## Maximum zone-centre phonon frequency without LO shift, band gap and volume per atom calculated for crystals of space group R3m

For 9 crystals of space group R3m, the maximum zone-centre phonon frequency without LO shift, band gap and volume per atom were computed at the r2SCAN+rVV10 level with VASP. The results are collected in the table. No calculation is required for the mean atomic mass, which is determined by the formula.

```
crystal   max. phonon at Γ, no LO shift (cm⁻¹)  band gap (eV)  volume per atom (Å³)  mean atomic mass (u)
GeSb2Te4                                 182.9           0.27                 31.26                   118
InSbTe2S                                 204.2           0.49                 29.11                   105
ScInAsCl                                 375.8           1.46                 29.10                    68
GeTe                                     149.8           0.53                 27.24                   100
GeSe                                     171.3           0.52                 22.93                    76
Al2PN                                    664.3           0.00                 14.91                    25
SiSnC2                                   875.7           0.00                 13.59                    43
NbSiC2                                   846.0           0.00                 12.70                    36
TaSiC2                                   824.4           0.00                 12.69                    58
```

The band gap is mostly smaller where the maximum zone-centre phonon frequency without LO shift is higher. Against this trend, the band gap of ScInAsCl (1.46 eV) is larger than that of GeSb2Te4 (0.27 eV), even though the maximum zone-centre phonon frequency without LO shift of ScInAsCl (375.8 cm⁻¹) is higher than that of GeSb2Te4 (182.9 cm⁻¹). Among the crystals listed, SiSnC2 has the highest maximum zone-centre phonon frequency without LO shift, at 875.7 cm⁻¹, and GeTe the lowest, at 149.8 cm⁻¹.